We calculated the volume per atom and phonon-limited hole mobility at 300 K of 6 crystals that contain phosphorus. The method was r2SCAN. The program was VASP 6.6.1. The results are collected in the table below. Mobilities combine HSE06 bands (VASP) with GGA electron–phonon couplings (Quantum ESPRESSO). The mean atomic mass is not a calculated result. It follows directly from the chemical formula.

| crystal | volume per atom (Å³) | mean atomic mass (u) | hole mobility at 300 K (cm²/(V s)) |
|---|---|---|---|
| GaB2SbP2 (P3m1) | 16.662 | 45.8 | 1508 |
| Al2GaInP4 (Amm2) | 21.646 | 45.3 | 222 |
| AlGaTlP3 (P3m1) | 22.518 | 65.7 | 159 |
| AlInP2 (I-42d) | 22.869 | 50.9 | 111 |
| AlIn2P3 (P3m1) | 23.873 | 58.3 | 181 |
| BaMg2P2 (P-3m1) | 25.211 | 49.6 | 44 |

The volume per atom is largest for BaMg2P2. Its value is 25.211 Å³. The volume per atom is smallest for GaB2SbP2. Its value is 16.662 Å³. The volume per atom and the phonon-limited hole mobility at 300 K tend to move in opposite directions. Where the volume per atom is larger, the phonon-limited hole mobility at 300 K is usually lower. A few crystals may not follow this. Not every crystal follows this trend. Compare AlIn2P3 with AlGaTlP3. AlIn2P3 has the larger volume per atom of the two, 23.873 Å³ against 22.518 Å³. Yet its phonon-limited hole mobility at 300 K is higher, 181 cm²/(V s) against 159 cm²/(V s). The table contains 3 crystals that contain gallium. For these, the mean volume per atom comes to 20.275 Å³. For all others it comes to 23.984 Å³.